# Table of maximum atomic spin moment, maximum gap near the Fermi level, maximum shift of a host atom and outward shift of the neighbours for point defects in crystals that contain chlorine

Calculations with PBE+D3(BJ) in VASP give the maximum atomic spin moment, maximum gap near the Fermi level, maximum shift of a host atom and outward shift of the neighbours of 8 point defects in crystals that contain chlorine. The table collects the results.

| crystal | crystal structure | defect | max. spin moment of an atom (μB) | max. gap near the Fermi level (eV) | max. shift of a host atom (Å) | mean outward shift of neighbours (Å) |
|---|---|---|---|---|---|---|
| HfCl4 | P2/c | Cl vacancy (1-fold site), cell of 29 atoms | 0.4 | 2.74 | 0.7 | 0.657 |
| MnCl2 | P4_2/nmc | Mn vacancy, cell of 23 atoms | 4.3 | 1.20 | 0.4 | 0.195 |
| AlCl3 | C2/m | Cl vacancy (site 1 of 2), −1.5% biaxial strain in the (001) plane, cell of 31 atoms | 0.1 | 2.45 | 0.3 | -0.036 |
| HfNCl | R-3m | Hf vacancy, cell of 23 atoms | 0.3 | 2.15 | 0.1 | 0.124 |
| ZrHfN2Cl2 | R3m | Zr vacancy, cell of 23 atoms | 0.3 | 2.14 | 0.1 | 0.122 |
| Mg3Cl5F | P3m1 | F vacancy, cell of 35 atoms | 0.0 | 3.32 | 0.1 | 0.085 |
| MgCl2 | R-3m | Mg vacancy, +2% biaxial strain in the (0001) plane, cell of 35 atoms | 0.2 | 5.22 | 0.1 | 0.022 |
| Mg2BrCl3 | P3m1 | Cl vacancy (site 2 of 3), cell of 23 atoms | 0.0 | 2.11 | 0.1 | -0.048 |

Crystals with a larger maximum atomic spin moment tend to have a larger outward shift of the neighbours as well. The rule is not strict. Not every pair follows this. The Cl vacancy in AlCl3 has a maximum atomic spin moment of 0.1 μB, and the F vacancy in Mg3Cl5F one of 0.0 μB. The outward shift of the neighbours of the Cl vacancy in AlCl3 is smaller, however, at -0.036 Å compared with 0.085 Å. On average, the outward shift of the neighbours is 0.301 Å for the 3 crystals that contain hafnium, and 0.044 Å for the rest. Of all entries, the Cl vacancy in HfCl4 has the largest outward shift of the neighbours (0.657 Å). At the other end stands the Cl vacancy in Mg2BrCl3, with -0.048 Å.